Unnamed-code calculations with r2SCAN gave the degree of spin polarisation near the Fermi level and bulk modulus of the 6 crystals that contain platinum in the table.

```
crystal      structure  degree of spin polarisation (%)  bulk modulus (GPa)
DyPtBi    half-Heusler                             94.5                76.1
Mn4Co3Pt        P4/mmm                             82.5               194.8
TiAl2Pt        Heusler                             81.2               153.9
Ti2VPt         Heusler                             67.8               163.0
Al2Ni5Pt        I4/mmm                             60.4               207.9
CoPt7            Fm-3m                             15.1               257.0
```

On the whole, the bulk modulus is lower for crystals whose degree of spin polarisation near the Fermi level is higher. Not every pair fits. Although the degree of spin polarisation near the Fermi level of Mn4Co3Pt is higher than that of TiAl2Pt (82.5 %, 81.2 %), its bulk modulus, 194.8 GPa, is higher than the 153.9 GPa of TiAl2Pt. The bulk modulus ranges from 76.1 GPa for DyPtBi to 257.0 GPa for CoPt7.